# Calculated substitution energy, maximum gap near the Fermi level and distance to the site's neighbours of oxygen-doped crystals that contain nitrogen

We calculated the substitution energy, maximum gap near the Fermi level and distance to the site's neighbours of 15 oxygen-doped crystals that contain nitrogen with PBEsol in VASP and give the results in the table.

<table>
<tr><th>crystal</th><th>crystal structure</th><th>defect</th><th>substitution energy (eV)</th><th>max. gap near the Fermi level (eV)</th><th>mean distance to neighbours (Å)</th></tr>
<tr><td>Sc3AlN4</td><td>Pmmm</td><td>O-doped, +0.75% biaxial strain in the (100) plane, cell of 32 atoms</td><td>-3.091</td><td>0.3</td><td>2.242</td></tr>
<tr><td>Sc3Al2N5</td><td>R-3m</td><td>O-doped, cell of 40 atoms</td><td>-2.780</td><td>0.5</td><td>2.202</td></tr>
<tr><td>YSc2InN4</td><td>I4/mmm</td><td>O-doped, cell of 32 atoms</td><td>-2.727</td><td>0.6</td><td>2.357</td></tr>
<tr><td>Sc2InN3</td><td>Immm</td><td>O-doped, +2.4% biaxial strain in the (001) plane, cell of 30 atoms</td><td>-2.322</td><td>1.2</td><td>2.356</td></tr>
<tr><td>Sc4In3N7</td><td>C2/m</td><td>O-doped, cell of 28 atoms</td><td>-2.306</td><td>1.4</td><td>2.329</td></tr>
<tr><td>LaBN2</td><td>P-1</td><td>O-doped, cell of 24 atoms</td><td>-2.220</td><td>1.9</td><td>1.413</td></tr>
<tr><td>Mg4HfN4</td><td>P-43m</td><td>O-doped, cell of 36 atoms</td><td>-1.802</td><td>2.1</td><td>2.157</td></tr>
<tr><td>Hf3Ge3N8</td><td>R3</td><td>O-doped, cell of 28 atoms</td><td>-1.398</td><td>0.8</td><td>2.044</td></tr>
<tr><td>AlBN2</td><td>Pm</td><td>O-doped, cell of 32 atoms</td><td>-1.196</td><td>1.6</td><td>1.675</td></tr>
<tr><td>GaAl3N4</td><td>P-43m</td><td>O-doped, cell of 32 atoms</td><td>-0.659</td><td>2.9</td><td>1.981</td></tr>
<tr><td>Mg2SiGeN4</td><td>P2_1</td><td>O-doped, cell of 32 atoms</td><td>-0.441</td><td>2.9</td><td>2.004</td></tr>
<tr><td>Si3Ge3N8</td><td>Cc</td><td>O-doped, cell of 28 atoms</td><td>-0.159</td><td>2.1</td><td>1.895</td></tr>
<tr><td>AlN</td><td>wurtzite</td><td>O-doped, +0.75% biaxial strain in the (0001) plane, cell of 36 atoms</td><td>0.206</td><td>3.6</td><td>1.954</td></tr>
<tr><td>CuCSN</td><td>P6_3mc</td><td>O-doped, cell of 32 atoms</td><td>0.431</td><td>1.4</td><td>1.211</td></tr>
<tr><td>BN</td><td>wurtzite</td><td>O-doped, cell of 36 atoms</td><td>3.028</td><td>4.8</td><td>1.664</td></tr>
</table>

The distance to the site's neighbours and the substitution energy tend to run against each other. A larger distance to the site's neighbours usually comes with a lower substitution energy. O-doped Mg2SiGeN4 and O-doped LaBN2 go the other way. Although the distance to the site's neighbours of O-doped Mg2SiGeN4 is larger (2.004 Å versus 1.413 Å), its substitution energy of -0.441 eV is higher than the -2.220 eV found for O-doped LaBN2. With a distance to the site's neighbours of 1.675 Å for O-doped AlBN2 and 1.664 Å for O-doped BN, the two are close in distance to the site's neighbours. Their substitution energies, -1.196 eV and 3.028 eV, are not. The mean distance to the site's neighbours is 2.297 Å for the 5 crystals that contain scandium and 1.800 Å for those that do not. The distance to the site's neighbours is largest for O-doped YSc2InN4 (2.357 Å) and smallest for O-doped CuCSN (1.211 Å).